## Crystals that contain indium: effective electron mass, extinction coefficient at 589 nm and band gap

For 20 crystals that contain indium, the effective electron mass, extinction coefficient at 589 nm and band gap were calculated with r2SCAN using VASP. The results are given below.

| crystal | structure | electron mass (mₑ) | extinction coefficient at 589 nm | band gap (eV) |
|---|---|---|---|---|
| GaInCu2S4 | I-42m | 0.130 | 0.47 | 0.6 |
| AlGa4In3N8 | Pm | 0.138 | 0.26 | 1.1 |
| In2O3 | R-3c | 0.186 | 0.06 | 1.8 |
| ZnGa2In2CdO8 | Pm | 0.207 | 0.12 | 1.4 |
| Sc2In2As3F3 | C2 | 0.217 | 1.37 | 0.5 |
| In2S3 | Cc | 0.236 | 0.02 | 2.1 |
| Mg4GaInAg2S8 | Amm2 | 0.242 | 0.00 | 2.4 |
| GaIn3S6 | P1 | 0.245 | 0.07 | 1.6 |
| Ga3InS6 | P1 | 0.260 | 0.00 | 2.3 |
| GaInS3 | Cc | 0.261 | 0.06 | 1.8 |
| Sc2In2P3F3 | C2 | 0.284 | 0.83 | 0.7 |
| ScInAg2S4 | P2/m | 0.363 | 0.08 | 1.3 |
| Sc2In2N3F3 | C2 | 0.404 | 0.00 | 2.1 |
| Ga4InAg3S8 | P4/m | 0.538 | 0.23 | 0.5 |
| In3Os | P4_2/mnm | 0.585 | 1.37 | 0.6 |
| In6FeOs | Pmn2_1 | 0.784 | 1.86 | 0.5 |
| In12FeOs3 | Amm2 | 0.856 | 1.56 | 0.5 |
| La2AlInO6 | R-3 | 0.944 | 0.00 | 4.9 |
| ScInC3N6 | Cm | 1.197 | 0.00 | 1.8 |
| TaNbIn2O8 | P2 | 1.245 | 0.00 | 3.9 |

In the series Sc2In2N3F3 0.00, Sc2In2P3F3 0.83, Sc2In2As3F3 1.37, one element is replaced by the next one down its group, and the extinction coefficient at 589 nm rises at each step. Crystals with a larger band gap tend to have a lower extinction coefficient at 589 nm. Sc2In2P3F3 and Ga4InAg3S8 run against this tendency: Sc2In2P3F3 has the larger band gap (0.7 eV against 0.5 eV), yet its extinction coefficient at 589 nm is higher (0.83 against 0.23). Calculations of this kind say nothing about whether each of these crystals can be prepared. Several are hypothetical.